### Table: band gap and maximum zone-centre phonon frequency without LO shift of crystals that contain phosphorus

Entries: 8 crystals that contain phosphorus. Columns: band gap and maximum zone-centre phonon frequency without LO shift, as calculated with r2SCAN+D4 in the unnamed code. Caveat: the calculations say nothing on whether all these crystals can be made, and some are paper crystals only.

\begin{tabular}{lrrr}
\hline
crystal & structure & band gap (eV) & max. phonon at Γ, no LO shift (cm⁻¹) \\
\hline
Zn2GaPN4 & I-4 & 2.945 & 894.02 \\
RbPF6 & R-3 & 8.664 & 807.11 \\
GaP & R-3m & 1.012 & 472.09 \\
AlGa3As2P2 & Cm & 1.716 & 438.60 \\
Al2AsP & R3m & 1.719 & 426.79 \\
In3AsP2 & I-4m2 & 0.739 & 325.34 \\
GaIn2Sb2P & P3m1 & 0.000 & 308.02 \\
AgBiPI & R3m & 0.319 & 259.80 \\
\hline
\end{tabular}

- The maximum zone-centre phonon frequency without LO shift spans 259.80 cm⁻¹ (AgBiPI) to 894.02 cm⁻¹ (Zn2GaPN4).
- Where the band gap is larger, the maximum zone-centre phonon frequency without LO shift is higher in most cases.
- Not every pair follows this. For Al2AsP the band gap is 1.719 eV, for GaP it is 1.012 eV, yet the maximum zone-centre phonon frequency without LO shift of Al2AsP, at 426.79 cm⁻¹, is lower than the 472.09 cm⁻¹ of GaP.